Computed maximum zone-centre phonon frequency without LO shift, mean nearest-neighbour distance, refractive index and effective hole mass across crystals of space group P3m1

Using Quantum ESPRESSO with PBEsol, we calculated the maximum zone-centre phonon frequency without LO shift, mean nearest-neighbour distance, refractive index and effective hole mass of 8 crystals of space group P3m1. The results are tabulated here.

| crystal | max. phonon at Γ, no LO shift (cm⁻¹) | mean nearest-neighbour distance (Å) | long-wavelength refractive index | hole mass (mₑ) |
|---|---|---|---|---|
| Zn2BeS3 | 589 | 2.2032 | 2.414 | 0.43 |
| YAgSe2 | 209 | 2.6425 | 2.940 | 0.40 |
| SrMg2AsP | 293 | 2.7260 | 2.909 | 0.29 |
| MgZn2S3 | 413 | 2.3349 | 2.322 | 0.42 |
| ScAl3N4 | 796 | 1.9166 | 2.307 | 1.36 |
| Zn4SeS3 | 336 | 2.3292 | 2.524 | 0.37 |
| MgZn3S4 | 389 | 2.3303 | 2.350 | 0.47 |
| ZnBeS2 | 567 | 2.1548 | 2.388 | 0.55 |

Crystals with a higher maximum zone-centre phonon frequency without LO shift tend to have a lower refractive index. This does not hold for Zn2BeS3 and MgZn2S3: Zn2BeS3 has the higher maximum zone-centre phonon frequency without LO shift (589 cm⁻¹ against 413 cm⁻¹), but its refractive index is higher (2.414 against 2.322). The highest refractive index in the table belongs to YAgSe2 (2.940), the lowest to ScAl3N4 (2.307). Crystals that contain sulfur (5 in total) have a mean refractive index of 2.400, against 2.719 for the others.